Table: density and volume per atom of crystals of space group P4/mmm

Entries: 9 crystals of space group P4/mmm. Columns: density and volume per atom, as calculated with PBE in VASP. Mean atomic mass comes from the formula alone, not from the calculations.

```
crystal  density (g/cm³)  volume per atom (Å³)  mean atomic mass (u)
TiBeH2              3.35                  7.30                 14.72
MgB                 2.41                 12.08                 17.56
Na3Rh               3.18                 22.42                 42.97
TiSnS4              4.60                 17.73                 49.14
CaInH               2.83                 30.51                 51.97
KMgPd3              5.58                 22.77                 76.53
La2LuN3             6.57                 20.83                 82.47
GaIn                6.54                 23.43                 92.27
Ta2Bi2O             9.51                 27.80                159.17
```

Crystals with a larger volume per atom mostly have a higher mean atomic mass. CaInH and La2LuN3 run against this: CaInH has the larger volume per atom (30.51 Å³ against 20.83 Å³), yet its mean atomic mass is lower, 51.97 u against 82.47 u.